Results: energy above the bulk, density of states near the Fermi level and band gap of sheets that contain tellurium

The table below lists the energy above the bulk, density of states near the Fermi level and band gap of 10 sheets that contain tellurium, as calculated with PBE+D3(BJ) in Quantum ESPRESSO.

```json
[
  {"crystal": "CuTe", "form": "4 layers", "energy above the bulk (J/m²)": 0.739, "DOS within 0.2 eV of the Fermi level (states/eV per atom)": 0.38, "band gap (eV)": 0.00},
  {"crystal": "CdGe2SnTe2", "form": "2 layers", "energy above the bulk (J/m²)": 0.673, "DOS within 0.2 eV of the Fermi level (states/eV per atom)": 0.35, "band gap (eV)": 0.00},
  {"crystal": "ZnSiGe2Te2", "form": "2 layers", "energy above the bulk (J/m²)": 0.672, "DOS within 0.2 eV of the Fermi level (states/eV per atom)": 0.28, "band gap (eV)": 0.00},
  {"crystal": "As2TeC2", "form": "2 layers", "energy above the bulk (J/m²)": 0.660, "DOS within 0.2 eV of the Fermi level (states/eV per atom)": 0.22, "band gap (eV)": 0.00},
  {"crystal": "In2Te3", "form": "single layer", "energy above the bulk (J/m²)": 0.556, "DOS within 0.2 eV of the Fermi level (states/eV per atom)": 0.40, "band gap (eV)": 0.00},
  {"crystal": "In3Te4", "form": "2 layers", "energy above the bulk (J/m²)": 0.470, "DOS within 0.2 eV of the Fermi level (states/eV per atom)": 0.22, "band gap (eV)": 0.00},
  {"crystal": "SnTeS", "form": "3 layers", "energy above the bulk (J/m²)": 0.435, "DOS within 0.2 eV of the Fermi level (states/eV per atom)": 0.36, "band gap (eV)": 0.00},
  {"crystal": "SiTe2", "form": "single layer", "energy above the bulk (J/m²)": 0.423, "DOS within 0.2 eV of the Fermi level (states/eV per atom)": 0.44, "band gap (eV)": 0.00},
  {"crystal": "Sn2TeSeS2", "form": "single layer", "energy above the bulk (J/m²)": 0.369, "DOS within 0.2 eV of the Fermi level (states/eV per atom)": 0.20, "band gap (eV)": 0.00},
  {"crystal": "La2TeI2", "form": "single layer", "energy above the bulk (J/m²)": 0.258, "DOS within 0.2 eV of the Fermi level (states/eV per atom)": 0.47, "band gap (eV)": 0.00}
]
```

For the crystals listed here, the density of states near the Fermi level and the energy above the bulk appear to be unrelated. The lowest energy above the bulk was calculated for La2TeI2, 0.258 J/m², whereas CuTe reaches the highest energy above the bulk in the set, 0.739 J/m².